### Computed values for crystals that contain cobalt: longitudinal speed of sound, minimum optical phonon frequency and density

The table below lists the longitudinal speed of sound, minimum optical phonon frequency and density of 15 crystals that contain cobalt, all calculated with PET-OMat-S in UPET 0.3.1.

| crystal | structure | longitudinal speed of sound (km/s) | min. optical phonon at Γ (cm⁻¹) | density (g/cm³) |
|---|---|---|---|---|
| CoCu2PbSe4 | I-42m | 3.39 | 48 | 6.2 |
| CrCoSb4 | P2/m | 3.91 | 77 | 7.8 |
| In2CoNi2 | P3m1 | 4.10 | 60 | 8.4 |
| CoPt3Si8 | R-3m | 4.76 | 20 | 7.8 |
| Fe2Co3Pt | P-3m1 | 4.97 | 123 | 11.0 |
| MnCo2Ni | Pmm2 | 5.25 | 144 | 8.7 |
| CoNi4Pt3Si8 | Pm | 5.50 | 77 | 8.6 |
| Zr4Co4Sb3P | P-43m | 5.56 | 97 | 7.6 |
| MnCo2Ni4Ru | Pmm2 | 5.56 | 133 | 9.2 |
| CoNi2PdSi2Ge2 | Pm | 5.56 | 111 | 7.4 |
| AlGa4Co5 | P4/mmm | 5.57 | 79 | 8.4 |
| Fe2Co3Ni3 | P4mm | 5.72 | 149 | 8.8 |
| MnFe2Co | P4/mmm | 6.11 | 198 | 8.3 |
| Ti3CoNi4Si4 | Pm | 6.68 | 105 | 6.0 |
| Mn2Al3Co | P4/mmm | 7.07 | 146 | 5.5 |

As a broad tendency, the crystals with the higher longitudinal speed of sound are also those with the higher minimum optical phonon frequency, but the tendency admits exceptions. Exceptions exist, and AlGa4Co5 and MnCo2Ni provide one. Although AlGa4Co5 has the higher longitudinal speed of sound of the two, 5.57 km/s against 5.25 km/s, its minimum optical phonon frequency of 79 cm⁻¹ is lower than that of MnCo2Ni, 144 cm⁻¹. Averaged over the 4 crystals that contain manganese, the longitudinal speed of sound comes to 6.00 km/s, compared with 5.07 km/s for the rest. The longitudinal speed of sound spans a range from 3.39 km/s for CoCu2PbSe4 up to 7.07 km/s for Mn2Al3Co.